### Elastic constant C11, Debye temperature and longitudinal speed of sound in crystals that contain gallium

Listed below are 11 crystals that contain gallium with their elastic constant C11, Debye temperature and longitudinal speed of sound, as computed with PET-OMat-S in UPET 0.3.1.

| crystal | structure | C11 (GPa) | elastic Debye temperature (K) | longitudinal speed of sound (km/s) |
|---|---|---|---|---|
| Ga2SiS | I-42d | 93 | 374.24 | 5.4 |
| MgCr4Ga | P4/nmm | 190 | 449.01 | 5.4 |
| GaInP2 | P-4m2 | 123 | 338.12 | 5.2 |
| Ga3As2N | I-4m2 | 161 | 369.54 | 5.1 |
| Al3Ga4As7 | R3m | 122 | 341.92 | 5.1 |
| TaNbGa6 | P4/mmm | 218 | 385.81 | 5.1 |
| Al4GaIr5 | P4/mmm | 309 | 352.60 | 5.0 |
| AlGa5Sb6 | R3 | 84 | 246.84 | 4.0 |
| Ga2FeSe4 | I-42m | 55 | 232.51 | 3.6 |
| AlGaBi2 | P3m1 | 64 | 181.95 | 3.1 |
| GaAg6Sn | P-6m2 | 88 | 133.77 | 3.1 |

MgCr4Ga has the highest Debye temperature in the table, 449.01 K. The lowest value, 133.77 K, belongs to GaAg6Sn. Where the Debye temperature is higher, the longitudinal speed of sound is mostly higher too. Contrary to this tendency, the longitudinal speed of sound of Ga3As2N (5.1 km/s) is lower than that of GaInP2 (5.2 km/s), even though the Debye temperature of Ga3As2N (369.54 K) is higher than that of GaInP2 (338.12 K).